**Calculated minimum direct gaps of crystals that contain magnesium**

This report covers 13 crystals that contain magnesium. Their minimum direct gaps were obtained from LAK calculations carried out in VASP and are given in the following table. The geometries were not relaxed in the present calculations. They had been relaxed earlier with PBEsol. It should be stated that the mean atomic mass follows from the formula alone and is not a calculated quantity.

| crystal | structure | mean atomic mass (u) | minimum direct gap (eV) |
|---|---|---|---|
| MgO | wurtzite | 20.2 | 4.32 |
| Mg4ZrGeO8 | C2/m | 27.8 | 3.64 |
| Mg4ZrTiO8 | C2/m | 26.0 | 3.63 |
| Na2MgSe2 | Ibam | 45.6 | 3.18 |
| MgTiBi2O6 | R-3 | 58.6 | 3.09 |
| MgAg2SiS4 | I-4 | 49.5 | 2.84 |
| MgZn5Se3S3 | Pm | 57.0 | 2.66 |
| MgZn5Te6 | R3 | 93.1 | 2.16 |
| MgZn3O4 | Pmm2 | 35.6 | 1.93 |
| Mg4TeSeS2 | Cmmm | 46.0 | 1.88 |
| Mg3Sb2 | P-3m1 | 63.3 | 1.71 |
| MgPb2S3 | Pmn2_1 | 89.1 | 1.59 |
| MgCd4Te2Se3 | R3m | 96.6 | 1.05 |

The values of minimum direct gap are bounded by those of MgO and MgCd4Te2Se3, at 4.32 eV and 1.05 eV respectively. Crystals with a larger minimum direct gap tend to have a lower mean atomic mass, although the relation is not strict. One departure from the trend concerns MgTiBi2O6 and MgZn3O4. With a minimum direct gap of 3.09 eV, MgTiBi2O6 lies above MgZn3O4 at 1.93 eV, but its mean atomic mass, 58.6 u, is higher than that of MgZn3O4, 35.6 u. A distinction can be drawn between the 5 crystals that contain oxygen, with a mean minimum direct gap of 3.32 eV, and the rest, with 2.13 eV.